**Volume per atom and density of crystals of space group Amm2 that contain tellurium**

Table 1 gives calculated values of volume per atom and density for 8 crystals of space group Amm2 that contain tellurium. The calculations used PBE and were run in GPAW. The mean atomic mass is not a calculated result. It follows directly from the chemical formula.

```
crystal      mean atomic mass (u)  volume per atom (Å³)  density (g/cm³)
Sc3Hf3FeTe2                 109.0                 21.13            8.571
Cu2Au2TeSe                  121.3                 22.79            8.834
Ag2Au2TeSe                  136.0                 26.31            8.585
Zn3BeTe4                     89.4                 27.57            5.386
Cd2TeSe                     107.8                 28.27            6.334
Ga2In6Te7S                  109.6                 31.38            5.800
Al2In6Te7S                  104.3                 31.57            5.484
Mg2Cd2Te3Se                  91.9                 33.27            4.586
```

- At 8.834 g/cm³, the density of Cu2Au2TeSe is the highest in the set. At 4.586 g/cm³, that of Mg2Cd2Te3Se is the lowest.
- Crystals with a higher density tend to have a higher mean atomic mass.
- One exception concerns Sc3Hf3FeTe2 and Ga2In6Te7S. Of the two, Sc3Hf3FeTe2 has the higher density, at 8.571 g/cm³ compared with 5.800 g/cm³. Its mean atomic mass of 109.0 u is nevertheless lower than the 109.6 u found for Ga2In6Te7S.
- The atoms of Ga2In6Te7S are heavier, yet it is the less dense of the two. They take up more room, with a volume per atom of 31.38 Å³ against 21.13 Å³ for Sc3Hf3FeTe2. This accounts for the difference, since density is mean atomic mass over volume per atom.
- Sc3Hf3FeTe2 and Ag2Au2TeSe have nearly the same density, 8.571 g/cm³ and 8.585 g/cm³. Their mean atomic masses differ clearly, at 109.0 u and 136.0 u.